All 11 crystals of space group Ccce in the table were calculated in MACE with MACE-MPA-0, and the lattice parameter b, maximum zone-centre phonon frequency without LO shift, volume per atom and lattice parameter c given are the resulting values.

```
crystal	b (Å)	max. phonon at Γ, no LO shift (cm⁻¹)	volume per atom (Å³)	c (Å)
AuPb4	12.46	95	30.2	6.89
PtPb4	12.43	97	28.6	6.75
In4Ag	12.18	134	25.9	6.50
CuSb4	12.32	125	25.5	6.47
In4Ni	11.93	171	23.1	6.23
Ag4Bi	15.27	151	22.1	5.00
InAg4	14.67	164	21.3	4.99
Ag4Au	13.17	153	20.4	5.49
Ag4Pd	12.72	176	19.7	5.54
Al4Pt	11.50	330	18.0	5.65
Al4Cu	10.66	314	17.0	5.70
```

Broadly speaking, crystals whose maximum zone-centre phonon frequency without LO shift is higher mostly have a smaller volume per atom. One exception is In4Ni against Ag4Au: In4Ni has the higher maximum zone-centre phonon frequency without LO shift (171 cm⁻¹ against 153 cm⁻¹), yet its volume per atom is larger, at 23.1 Å³ compared with 20.4 Å³.